### Table of maximum zone-centre phonon frequency without LO shift and minimum direct gap for crystals that contain zinc

For 10 crystals that contain zinc, the table gives the maximum zone-centre phonon frequency without LO shift and minimum direct gap as we calculate them with PBEsol, using VASP. Unlike the other columns, the mean atomic mass follows directly from the formula.

```
crystal            max. phonon at Γ, no LO shift (cm⁻¹)  minimum direct gap (eV)  mean atomic mass (u)
ZnBe3O4 (Pm)                                      871.5                    3.630                 19.55
Li2ZnGeO4 (C2/m)                                  597.8                    2.836                 26.99
Mg3ZnS4 (P-6m2)                                   361.0                    1.617                 33.32
Zn2GaPN4 (I-4)                                    864.9                    2.937                 35.94
MgZn3SeS3 (P3m1)                                  363.5                    1.780                 49.45
ZnSnO2 (R3m)                                      484.1                    0.745                 54.02
ZnCd3S4 (I-42m)                                   305.5                    1.200                 66.36
Zn2CdSe2S (P3m1)                                  311.3                    1.108                 72.20
Zn2PbSeS2 (I-4m2)                                 288.0                    1.288                 80.18
Zn5PbTe5S (P3m1)                                  292.9                    0.482                100.35
```

The mean atomic mass tends to fall as the maximum zone-centre phonon frequency without LO shift rises: where the maximum zone-centre phonon frequency without LO shift is higher, the mean atomic mass is mostly lower. ZnSnO2 and Mg3ZnS4 go against this tendency. The maximum zone-centre phonon frequency without LO shift of ZnSnO2 is higher (484.1 cm⁻¹ against 361.0 cm⁻¹), yet its mean atomic mass is higher (54.02 u against 33.32 u).

ZnBe3O4 has the highest maximum zone-centre phonon frequency without LO shift in the table, 871.5 cm⁻¹, and Zn2PbSeS2 has the lowest maximum zone-centre phonon frequency without LO shift, 288.0 cm⁻¹. We split the table into the 6 crystals that contain sulfur and the others. The mean maximum zone-centre phonon frequency without LO shift is 320.4 cm⁻¹ for the first group and 704.6 cm⁻¹ for the second.